**Crystals that contain titanium: bulk modulus and Poisson's ratio**

Here we have 10 crystals that contain titanium, and the table gives their bulk modulus and Poisson's ratio as we calculate them with PET-OMAD-S in UPET 0.3.1.

```
crystal            bulk modulus (GPa)  Poisson's ratio
Ti4Ta3VC8 (C2/m)               265.88             0.24
Ti2RuMoN2 (Imm2)               238.87             0.30
TiAl2W5 (P-4m2)                220.51             0.29
TiAlN2 (P-4m2)                 195.13             0.32
TiAlWMo (F-43m)                191.98             0.42
Mg2TiSiO6 (R3)                 180.65             0.27
Zr2TiMoSi8 (Amm2)              140.52             0.25
TiCu (CsCl type)               130.65             0.43
TiAl4Cu (P4/nmm)                87.41             0.35
TiSn3Se4S4 (C2/m)               36.17             0.24
```

We find no clear link between Poisson's ratio and bulk modulus across this table.